Summary of lattice parameter a and density for crystals of space group P-43m

For 6 crystals of space group P-43m, the lattice parameter a and density were calculated in SIESTA with revPBE+D3(BJ), and the table collects the results.

\begin{tabular}{lrr}
\hline
crystal & a (Å) & density (g/cm³) \\
\hline
In4Sb3P & 6.38 & 5.475 \\
In4As3P & 6.06 & 5.338 \\
In4SbP3 & 6.05 & 5.043 \\
In4AsP3 & 5.95 & 4.948 \\
Mg3CdSe4 & 5.96 & 3.937 \\
Mg3CdS4 & 5.67 & 2.851 \\
\hline
\end{tabular}

Crystals with a larger lattice parameter a mostly had a higher density as well. A counterexample was Mg3CdSe4 compared with In4AsP3. Its lattice parameter a of 5.96 Å exceeded the 5.95 Å of In4AsP3, but its density of 3.937 g/cm³ was lower than the 4.948 g/cm³ of In4AsP3. The density ranged from 2.851 g/cm³ for Mg3CdS4 to 5.475 g/cm³ for In4Sb3P.